Computed maximum atomic spin moment and maximum gap near the Fermi level for point defects in crystals that contain oxygen

Here we report calculated maximum atomic spin moment and maximum gap near the Fermi level for 12 point defects in crystals that contain oxygen. All values come from HSE06 calculations run in VASP. We used structures that had previously been relaxed with r2SCAN.

```
crystal    crystal structure                                      defect  max. spin moment of an atom (μB)  max. gap near the Fermi level (eV)
La2O3                  P-3m1                  Br-doped, cell of 45 atoms                             0.049                                4.41
YAlO3                   Pnma                  Ge-doped, cell of 40 atoms                             0.391                                4.29
BaZrO3      cubic perovskite                  Br-doped, cell of 40 atoms                             0.116                                3.84
SiO2                   P2_13  Si vacancy (site 1 of 2), cell of 23 atoms                             0.752                                3.68
Y2O3                   P-3m1                                     3.7% As                             0.339                                3.19
AgCNO                    R3m                 N vacancy, cell of 31 atoms                             0.214                                2.99
SrMoO4                I4_1/a                  Ti-doped, cell of 24 atoms                             0.686                                2.81
ScNbSi2O8              I-4m2                  Fe-doped, cell of 36 atoms                             3.434                                2.25
MnNiHO3               Cmc2_1                Mn vacancy, cell of 23 atoms                             2.966                                1.71
GeNi2O4               spinel                   P-doped, cell of 56 atoms                             1.719                                1.15
WO3                   P6/mmm                                    16.7% Mn                             2.822                                0.83
CdO                 wurtzite                Cd vacancy, cell of 35 atoms                             0.449                                0.53
```

- At the top end of the maximum gap near the Fermi level values sits Br-doped La2O3 with 4.41 eV. At the bottom end is the Cd vacancy in CdO with 0.53 eV.
- Crystals with a larger maximum atomic spin moment mostly show a smaller maximum gap near the Fermi level, although not every pair need follow this.
- Compare Fe-doped ScNbSi2O8 and the Cd vacancy in CdO. Fe-doped ScNbSi2O8 has the larger maximum atomic spin moment, 3.434 μB against 0.449 μB, yet the maximum gap near the Fermi level of Fe-doped ScNbSi2O8, at 2.25 eV, is larger than the 0.53 eV of the Cd vacancy in CdO.
- A second exception is Ge-doped YAlO3, which has a larger maximum atomic spin moment than the N vacancy in AgCNO (0.391 μB against 0.214 μB), yet its maximum gap near the Fermi level is larger than that of the N vacancy in AgCNO (4.29 eV against 2.99 eV).